Crystals of space group Fm-3m: effective hole mass and minimum direct gap

The table below gives the effective hole mass and minimum direct gap of 8 crystals of space group Fm-3m, calculated with PBE in CP2K 2026.2. The structures used here had already been relaxed with another method, r2SCAN. The mean atomic mass follows from the formula of each crystal and was not calculated.

| crystal | mean atomic mass (u) | hole mass (mₑ) | minimum direct gap (eV) |
|---|---|---|---|
| Rb2KInF6 | 43.88 | 2.2 | 5.58 |
| Sr2TiPbO6 | 52.63 | 1.2 | 1.98 |
| Ba2TiSnO6 | 53.72 | 1.1 | 2.86 |
| Sr2ZrHfO6 | 54.09 | 1.2 | 3.51 |
| HfTiSn2O6 | 55.98 | 0.4 | 1.80 |
| Sr2HfPbO6 | 65.69 | 1.3 | 2.65 |
| ZrHfPb2O6 | 78.01 | 0.5 | 2.41 |
| CsTlCl3 | 88.73 | 0.6 | 1.57 |

In most cases, going to a crystal with a larger effective hole mass also brings a larger minimum direct gap. The tendency does not hold everywhere. Take Sr2TiPbO6 and Ba2TiSnO6: Sr2TiPbO6 has the larger effective hole mass, 1.2 mₑ against 1.1 mₑ, but its minimum direct gap of 1.98 eV is smaller than the 2.86 eV of Ba2TiSnO6. If we sort the table by effective hole mass, Rb2KInF6 comes out on top with 2.2 mₑ and HfTiSn2O6 at the bottom with 0.4 mₑ.